### Elastic constant C33, Young's modulus and elastic constant C12 for a set of crystals that contain indium

Calculated elastic constant C33, Young's modulus and elastic constant C12 are given for 8 crystals that contain indium, using MACE-MPA-0+D3(BJ) as implemented in MACE 0.3.16. No calculation enters the mean atomic mass, which is fixed by the formula.

| crystal | C33 (GPa) | mean atomic mass (u) | Young's modulus (GPa) | C12 (GPa) |
|---|---|---|---|---|
| AlInO3 (R3c) | 228.67 | 37.96 | 242.6 | 157 |
| In5As3P2 (R3m) | 110.42 | 86.08 | 61.9 | 48 |
| ScGaIn2As4 (P3m1) | 113.55 | 80.50 | 41.4 | 47 |
| AlInP2 (P-4m2) | 125.86 | 50.94 | 104.7 | 45 |
| Al2GaInP4 (P-4m2) | 122.64 | 45.30 | 104.7 | 41 |
| Ga2In2Sb3As (R3m) | 94.13 | 101.16 | 56.4 | 36 |
| In4SeS3 (R3m) | 52.35 | 79.30 | 48.7 | 28 |
| Al4In4Te2Se3S3 (P3m1) | 46.64 | 72.22 | 41.2 | 25 |

Elastic constants C12 range from 25 GPa for Al4In4Te2Se3S3 to 157 GPa for AlInO3. A higher elastic constant C33 mostly goes with a higher elastic constant C12, though not in every case. This does not hold for AlInP2 and In5As3P2: AlInP2 has the higher elastic constant C33 (125.86 GPa against 110.42 GPa), but its elastic constant C12 is lower (45 GPa against 48 GPa).